Calculations with PET-OMat-S in UPET 0.3.1 give the volume per atom and Debye temperature of the 9 crystals of space group F-43m listed in the table below.

\begin{tabular}{lrr}
\hline
crystal & volume per atom (Å³) & elastic Debye temperature (K) \\
\hline
MgTi4NiO8 & 11.16 & 537 \\
AlCo4Mo & 11.79 & 465 \\
Mn2CoSi & 11.15 & 587 \\
MnCoRhGe & 13.03 & 379 \\
TiNbAlMo & 16.54 & 321 \\
ZrInFeCo & 15.36 & 414 \\
TaMnAlCo & 13.07 & 492 \\
CdAu5 & 19.74 & 133 \\
ZrHfCo4 & 13.57 & 367 \\
\hline
\end{tabular}

Of all the crystals in the table, CdAu5 has the largest volume per atom, 19.74 Å³, and Mn2CoSi the smallest, 11.15 Å³. On the whole, the volume per atom is smaller where the Debye temperature is higher. This is a tendency, not a strict law. Exceptions exist, and ZrInFeCo and MnCoRhGe provide one. Although ZrInFeCo has the higher Debye temperature of the two, 414 K against 379 K, its volume per atom of 15.36 Å³ is larger than that of MnCoRhGe, 13.03 Å³.